Below are the surface energy, electron affinity and minimum direct gap of 8 films that contain selenium. Each value was computed with r2SCAN in VASP 6.6.1.

| crystal | crystal structure | film | surface energy (J/m²) | electron affinity (eV) | minimum direct gap (eV) |
|---|---|---|---|---|---|
| Mg3Se2S(11-20) | P3m1 | 6.2 Å | 0.596 | 2.865 | 3.33 |
| Mg2Zn2SeS3(11-20) | P3m1 | 5.9 Å | 0.574 | 2.976 | 3.18 |
| Mg2Hg2SeS3(11-20) | R3m | 8.4 Å | 0.396 | 4.244 | 2.01 |
| Zn3Se2S(100) | Cmc2_1 | 11.7 Å | 0.391 | 3.532 | 2.65 |
| TlAgSe(010) | Pnma | 4.6 Å | 0.255 | 2.871 | 1.16 |
| BiSeI(010) | Pnma | 8.5 Å | 0.249 | 3.910 | 2.23 |
| MgHgTeSe(11-20) | R3m | 4.4 Å | 0.242 | 3.429 | 2.44 |
| Hg2SeS(11-20) | P3m1 | 8.5 Å | 0.151 | 4.601 | 1.08 |

- The minimum direct gap is largest for Mg3Se2S(11-20) (3.33 eV) and smallest for Hg2SeS(11-20) (1.08 eV).
- In most of the table, where the surface energy is higher, the minimum direct gap is larger as well.
- Compare Mg2Hg2SeS3(11-20) (surface energy 0.396 J/m², minimum direct gap 2.01 eV) with MgHgTeSe(11-20) (surface energy 0.242 J/m², minimum direct gap 2.44 eV). The surface energy is higher for Mg2Hg2SeS3(11-20), but the minimum direct gap is smaller, contrary to the tendency.